## Point defects in crystals that contain tellurium and their calculated density of states near the Fermi level, defect formation energy and maximum shift of a host atom

The following table summarizes the density of states near the Fermi level, defect formation energy and maximum shift of a host atom of 8 point defects in crystals that contain tellurium, as calculated with VASP at the PBE level.

| crystal | crystal structure | defect | DOS within 0.4 eV of the Fermi level (states/eV per atom) | defect formation energy (eV) | max. shift of a host atom (Å) |
|---|---|---|---|---|---|
| GeSb2Te4 | R-3m | Sb-on-Te antisite (next to 3 Ge and 3 Te), cell of 28 atoms | 0.5 | 0.33 | 0.18 |
| Ba2CuTeO2 | P4/mmm | Ba vacancy, cell of 23 atoms | 0.5 | 5.38 | 0.31 |
| PdTeSe | P3m1 | Pd vacancy, cell of 26 atoms | 0.4 | 1.34 | 0.41 |
| GeSb2Te3Se | R3m | Sb interstitial, cell of 29 atoms | 0.4 | 1.33 | 0.74 |
| PdPtTe2Se2 | Pm | Te-on-Pd antisite, cell of 24 atoms | 0.4 | 1.44 | 0.30 |
| Hf6Ta2TeSe14S | – | Hf vacancy (site 3 of 4), sheet, cell of 23 atoms | 0.3 | 4.85 | 0.37 |
| CdSnTeSe | R3m | Sn-on-Se antisite, cell of 28 atoms | 0.2 | 1.32 | 0.14 |
| CaGa2GeTe | P6_3mc | O interstitial, cell of 31 atoms | 0.1 | -3.62 | 0.45 |

For the crystals in the table, the maximum shift of a host atom gives no clear indication of the density of states near the Fermi level.

The defects are considered in the neutral state, with energies given for exchange of atoms with the pure elements.